Table of mean nearest-neighbour distance and band gap: crystals that contain scandium

The table gives mean nearest-neighbour distance and band gap for 9 crystals that contain scandium, calculated with PBEsol in VASP 6.6.1. Mean atomic mass is not a calculated result. It follows from the formula.

| crystal | mean nearest-neighbour distance (Å) | mean atomic mass (u) | band gap (eV) |
|---|---|---|---|
| ScB3N4 (Cm) | 1.5504 | 17 | 1.10 |
| La2YScBe4O10 (P1) | 1.7531 | 34 | 4.23 |
| LuScGa2O6 (P-3m1) | 1.9792 | 46 | 2.71 |
| ScAlN2 (Pmm2) | 2.0877 | 25 | 0.72 |
| Ba2Sc4ZrTiO12 (Pm) | 2.0971 | 39 | 2.54 |
| ScNiPtSi2 (I4mm) | 2.4187 | 71 | 0.00 |
| YSc3Ga3In2As9 (P31m) | 2.6968 | 74 | 0.00 |
| ScVAl2Sb2 (F222) | 2.7668 | 66 | 0.00 |
| ScSbTe2Se (Cm) | 2.8201 | 100 | 0.30 |

The mean nearest-neighbour distance ranges from 1.5504 Å for ScB3N4 to 2.8201 Å for ScSbTe2Se. As a rule, though with exceptions, a crystal with a higher mean atomic mass here also has a larger mean nearest-neighbour distance. One exception: La2YScBe4O10 has a higher mean atomic mass than ScAlN2, 34 u against 25 u, but a smaller mean nearest-neighbour distance, 1.7531 Å against 2.0877 Å.